We used VASP with PBEsol to calculate the volume per atom, density and formation energy of 14 crystals of space group C222. The table shows what came out. Unlike the other columns, the mean atomic mass is taken from the formula and not from the calculations.

```
crystal        volume per atom (Å³)  density (g/cm³)  mean atomic mass (u)  formation energy (eV/atom)
CdAuPb8                      28.915             11.3                196.70                       0.022
In8CdPd                      24.527              7.7                113.74                      −0.079
CoNiSn8                      21.917              8.1                106.73                      −0.141
La4Te2S3O                    27.471              5.6                 92.30                      −2.057
ZrHfGe2Se8                   27.151              5.3                 87.23                      −0.528
Pd2SiGe                      15.103              8.6                 78.39                      −0.305
HfTi2TaSi4Ge4                15.222              7.8                 71.50                      −0.529
Ta2VSi6                      13.769              7.8                 64.59                      −0.565
ZrTi2NbSi6Ge2                14.964              5.5                 49.47                      −0.606
Nb2VSi6                      13.796              5.4                 45.03                      −0.619
Zr2HfTiO8                    13.379              5.6                 44.73                      −3.444
Ti2NbMoO8                    12.003              4.8                 34.38                      −2.671
TiV3O8                       10.799              4.2                 27.39                      −2.592
Ti2SiO6                      17.688              2.3                 24.42                      −2.982
```

Looking at the density, the two ends are CdAuPb8 (11.3 g/cm³) and Ti2SiO6 (2.3 g/cm³). When we compare the density with the mean atomic mass, we see that a higher density usually comes with a higher mean atomic mass. Pd2SiGe and In8CdPd depart from this pattern. The density is higher for Pd2SiGe (8.6 g/cm³) than for In8CdPd (7.7 g/cm³), yet the mean atomic mass of Pd2SiGe, at 78.39 u, is lower than the 113.74 u found for In8CdPd. The lower density of In8CdPd comes from the extra space its atoms need. Its volume per atom is 24.527 Å³, while that of Pd2SiGe is 15.103 Å³. This outweighs the heavier atoms of In8CdPd. The same thing happens with Zr2HfTiO8 and ZrHfGe2Se8. Even though Zr2HfTiO8 has the higher density, at 5.6 g/cm³ versus 5.3 g/cm³, its mean atomic mass is lower: 44.73 u for Zr2HfTiO8 and 87.23 u for ZrHfGe2Se8. Although ZrHfGe2Se8 has the heavier atoms, they are spread over more volume, 27.151 Å³ versus 13.379 Å³ for Zr2HfTiO8. That is why ZrHfGe2Se8 is the less dense of the two. On average, the density is 4.5 g/cm³ for the 5 crystals that contain oxygen and 7.5 g/cm³ for the rest.